Results for crystals of space group P6/mmm that contain zinc: lattice parameter a and formation energy

Scope: 9 crystals of space group P6/mmm that contain zinc. Quantities: lattice parameter a and formation energy. All were calculated with r2SCAN in the unnamed plane-wave code.

```
crystal,a (Å),formation energy (eV/atom)
SrZn5,5.4758,-0.2282
SrZn3Cu2,5.4228,-0.1766
LaZn5,5.4216,-0.3419
SrZn2Cu3,5.3649,-0.1413
LaZn2,4.6023,-0.3659
ThZn2,4.5133,-0.2986
CaZn2,4.4333,-0.2854
TbYZn4,4.4265,-0.3918
Zn2Bi,4.3282,0.2176
```

- Knowing the lattice parameter a of a crystal in this table does not help predict its formation energy.
- Mean lattice parameter a: 5.4212 Å for the 3 crystals that contain strontium, 4.6209 Å for the rest.
- SrZn5 has the largest lattice parameter a in the table, at 5.4758 Å. Zn2Bi has the smallest, at 4.3282 Å.